### A table of films that contain phosphorus with electron affinity, mean nearest-neighbour distance and minimum direct gap

Here are 8 films that contain phosphorus. We calculated their electron affinity, mean nearest-neighbour distance and minimum direct gap with r2SCAN, using the unnamed code.

```
crystal            crystal structure    film  electron affinity (eV)  mean nearest-neighbour distance (Å)  minimum direct gap (eV)
AlSiP3(001)                     Pnma   9.1 Å                   4.908                                2.242                     0.76
Ga2AsP(11-20)                    R3m   5.9 Å                   4.853                                2.364                     0.81
Al2GaIn2P5(11-20)                R3m   6.0 Å                   4.767                                2.375                     0.93
In3AsP2(100)                    Imm2   6.3 Å                   4.458                                2.552                     1.27
GaInAsP(010)                      Cm  10.3 Å                   3.791                                2.429                     1.54
AlGaIn2P4(010)                    Cm  10.0 Å                   4.198                                2.396                     1.73
GaP(10-10)                  wurtzite  10.0 Å                   3.789                                2.312                     1.80
Ga2InP3(10-10)                P6_3mc   3.4 Å                   3.247                                2.319                     2.27
```

The minimum direct gap and the electron affinity mostly pull in opposite directions. The crystals with the larger minimum direct gap tend to have the smaller electron affinity. Here's an exception. The minimum direct gap of AlGaIn2P4(010), 1.73 eV, is larger than the 1.54 eV of GaInAsP(010). Even so, the electron affinity of AlGaIn2P4(010) is larger: 4.198 eV, where GaInAsP(010) has 3.791 eV. The minimum direct gap runs from 0.76 eV for AlSiP3(001) up to 2.27 eV for Ga2InP3(10-10).